### Crystals of space group P-62m: lattice parameter c, band gap and volume per atom

We calculated the lattice parameter c, band gap and volume per atom of 7 crystals of space group P-62m with rVV10, using the unnamed plane-wave code, and collected the results in the table below.

| crystal | c (Å) | band gap (eV) | volume per atom (Å³) |
|---|---|---|---|
| AlB5N6 | 6.6040 | 3.7 | 9.8 |
| Si3GeSn2C6 | 7.1641 | 0.9 | 17.1 |
| Si3Ge2SnC6 | 7.1664 | 1.2 | 16.4 |
| AlB5P6 | 7.4391 | 0.5 | 18.1 |
| AlB5As6 | 7.6282 | 0.4 | 20.5 |
| B6P5N | 7.7238 | 0.4 | 16.2 |
| AlB5Sb6 | 7.8605 | 0.0 | 25.5 |

AlB5Sb6 has the largest volume per atom in the table, at 25.5 Å³. AlB5N6 has the smallest volume per atom, at 9.8 Å³. On the whole, the band gap drops as the volume per atom rises, though not in every case. The tendency does not hold for Si3GeSn2C6 and B6P5N. With 17.1 Å³, Si3GeSn2C6 has a larger volume per atom than B6P5N (16.2 Å³), while its band gap, 0.9 eV, is larger than that of B6P5N (0.4 eV).